**The elastic constant C33 and mean nearest-neighbour distance of crystals of space group R3**

Here we compare 11 crystals of space group R3. For each, the table gives the elastic constant C33 and mean nearest-neighbour distance. These were calculated with rigid-ion Morse, using LAMMPS 22 Jul 2025.

| crystal | C33 (GPa) | mean nearest-neighbour distance (Å) |
|---|---|---|
| MgZn5O6 | 166.4 | 1.9629 |
| TiNi2SnO6 | 259.9 | 1.9710 |
| SrSc2TiO6 | 248.3 | 2.0385 |
| Ti2CoNiO6 | 272.2 | 1.9268 |
| ZrTiNi2O6 | 242.8 | 1.9843 |
| CaSc2ZrO6 | 238.0 | 2.1042 |
| Ti2AlCuO6 | 352.1 | 1.8876 |
| ScAl3O6 | 413.8 | 1.8483 |
| MgZnSn2O6 | 228.0 | 2.0168 |
| Ti2ZnNiO6 | 282.6 | 1.9233 |
| MgTiZnSnO6 | 238.8 | 1.9714 |

Crystals with a higher elastic constant C33 mostly have a smaller mean nearest-neighbour distance. This is a tendency, not a strict rule. SrSc2TiO6 and MgZn5O6 do not fit the tendency. SrSc2TiO6 has a higher elastic constant C33 (248.3 GPa, against 166.4 GPa for MgZn5O6). Its mean nearest-neighbour distance is larger all the same (2.0385 Å, against 1.9629 Å).